### Crystals that contain nickel compared by Fermi velocity, Poisson's ratio and shear modulus

Using VASP and the PBE method, we computed the Fermi velocity, Poisson's ratio and shear modulus for 14 crystals that contain nickel, and the table gathers them in one place.

| crystal | structure | mean Fermi velocity (×10⁵ m/s) | Poisson's ratio | shear modulus (GPa) |
|---|---|---|---|---|
| LiGa2Ni | Heusler | 9.0 | 0.2800 | 45.17 |
| In3Ni | P4/mmm | 7.3 | 0.4029 | 10.38 |
| Zn2NiCu | Pmmm | 6.6 | 0.3571 | 41.14 |
| NiAs2 | fluorite | 5.5 | 0.3821 | 28.88 |
| MnNi2Sn | Heusler | 4.5 | 0.3744 | 38.62 |
| Al2NiRu | Heusler | 4.4 | 0.2967 | 85.44 |
| MnNi2Si | Heusler | 4.0 | 0.4363 | 24.05 |
| NiAg2Pd | Pmmm | 3.1 | 0.3650 | 37.45 |
| CoNiPt2 | Pmmm | 3.0 | 0.2969 | 103.66 |
| TaMnAlNi | F-43m | 2.9 | 0.3448 | 68.60 |
| Ni3Sb | Cu3Au type | 2.5 | 0.3333 | 62.10 |
| AlNi3 | Cu3Au type | 2.4 | 0.2951 | 85.65 |
| Ni2CuIr | Pmmm | 2.0 | 0.3161 | 87.56 |
| Ni3Sn | Cu3Au type | 1.7 | 0.2959 | 77.69 |

As a rule of thumb, the shear modulus runs against the Poisson's ratio here. A crystal whose Poisson's ratio is higher mostly has a shear modulus that is lower. Compare Ni2CuIr and LiGa2Ni: the Poisson's ratio is higher for Ni2CuIr (0.3161, against 0.2800), while the shear modulus is higher (87.56 GPa, against 45.17 GPa).